Results for films that contain indium: band gap and surface energy

This table holds band gap and surface energy of 11 films that contain indium, all worked out by calculation in SIESTA with PBE.

\begin{tabular}{lrrrr}
\hline
crystal & crystal structure & film & band gap (eV) & surface energy (J/m²) \\
\hline
Sc2Al2InN5(110) & C2/m & 11.7 Å & 0.698 & 2.1 \\
GaInO3(0001) & R-3 & 9.5 Å & 1.756 & 1.1 \\
AlInAsP(11-20) & R3m & 8.2 Å & 1.392 & 0.5 \\
TiIn(11-20) & WC type & 4.6 Å & 0.000 & 1.0 \\
In2CS(11-20) & R3m & 7.7 Å & 0.610 & 0.8 \\
In3Sn2(110) & C2/m & 4.6 Å & 0.000 & 0.4 \\
Sc5InN6(100) & C2/m & 4.8 Å & 0.000 & 3.1 \\
Sc3InN4(010) & C2/m & 8.1 Å & 0.435 & 2.5 \\
AlIn2SbAs2(11-20) & P3m1 & 6.6 Å & 0.545 & 0.5 \\
InS(010) & Pnnm & 21.4 Å & 0.000 & 0.8 \\
Al2InP3(11-20) & P3m1 & 8.0 Å & 1.456 & 0.7 \\
\hline
\end{tabular}

Taking the 4 crystals that contain aluminium, the band gap averages 1.023 eV, against 0.400 eV for the remainder. No clear pattern links the surface energy to the band gap among these crystals.